Density, density of states near the Fermi level, mean nearest-neighbour distance and formation energy computed for a set of crystals that contain titanium

The values of density, density of states near the Fermi level, mean nearest-neighbour distance and formation energy shown here for 10 crystals that contain titanium were obtained from calculations with optB86b-vdW, run in VASP.

```
crystal              density (g/cm³)  DOS within 0.2 eV of the Fermi level (states/eV per atom)  mean nearest-neighbour distance (Å)  formation energy (eV/atom)
TiCo6Mo (P-6m2)                9.227                                                       0.96                               2.4514                     -0.2107
Ti4AlMo2Sn (R-3m)              6.731                                                       0.54                               2.7165                     -0.3038
Ti3TaSi4 (Pmmm)                6.118                                                       0.60                               2.5947                     -0.4660
Ti3Co3Si2Sn (P-62m)            6.547                                                       0.76                               2.3937                     -0.6199
TiSnSe3S (Cm)                  5.058                                                       0.28                               2.5516                     -0.7625
TiTaC2 (P4/mmm)                9.857                                                       0.30                               2.1971                     -0.8892
Ti3C2N (I4/mmm)                5.101                                                       0.27                               2.1343                     -1.3299
Ti2VCN2 (I4/mmm)               5.551                                                       0.42                               2.0803                     -1.4838
Ti2NbCN2 (I4/mmm)              6.265                                                       0.36                               2.1264                     -1.4922
HfTi2VN4 (Pmm2)                8.064                                                       0.56                               2.1214                     -1.6752
```

In most pairs of crystals, the one with the larger mean nearest-neighbour distance also has the higher formation energy. The tendency does not hold for Ti3TaSi4 and TiCo6Mo. Although the mean nearest-neighbour distance of Ti3TaSi4 is larger (2.5947 Å compared with 2.4514 Å), its formation energy of -0.4660 eV/atom is lower than the -0.2107 eV/atom of TiCo6Mo. In mean nearest-neighbour distance, the table spans from Ti2VCN2, at 2.0803 Å, up to Ti4AlMo2Sn, at 2.7165 Å.